Below are transverse speed of sound, minimum optical phonon frequency and shear modulus of 8 crystals that contain cobalt, calculated with PET-OMat-S using UPET. Only the mean atomic mass is not a calculated value. It follows from the formula.

| crystal | structure | transverse speed of sound (km/s) | min. optical phonon at Γ (cm⁻¹) | shear modulus (GPa) | mean atomic mass (u) |
|---|---|---|---|---|---|
| Na2CoSiO4 | C2/m | 4.459 | 175 | 82.12 | 24.62 |
| HfCoF6 | Fm-3m | 2.699 | 13 | 31.97 | 43.93 |
| MnCoP2 | Pmn2_1 | 4.103 | 164 | 106.47 | 43.95 |
| MnCo3 | Pmmm | 3.628 | 152 | 117.52 | 57.93 |
| Fe3Co4Pd | Pm | 2.642 | 80 | 61.88 | 63.71 |
| Co2NiAg | Pmm2 | 2.271 | 97 | 48.12 | 71.11 |
| Co5Ag6Au | P3m1 | 1.779 | 17 | 33.04 | 94.90 |
| Fe2Co3Pt3 | P4mm | 2.506 | 94 | 88.51 | 109.22 |

The shear modulus and the minimum optical phonon frequency tend to move together: higher shear modulus, higher minimum optical phonon frequency. An exception: MnCo3 has a higher shear modulus than Na2CoSiO4 (117.52 GPa, 82.12 GPa), and still its minimum optical phonon frequency is lower (152 cm⁻¹, 175 cm⁻¹). The highest shear modulus belongs to MnCo3 (117.52 GPa) and the lowest to HfCoF6 (31.97 GPa).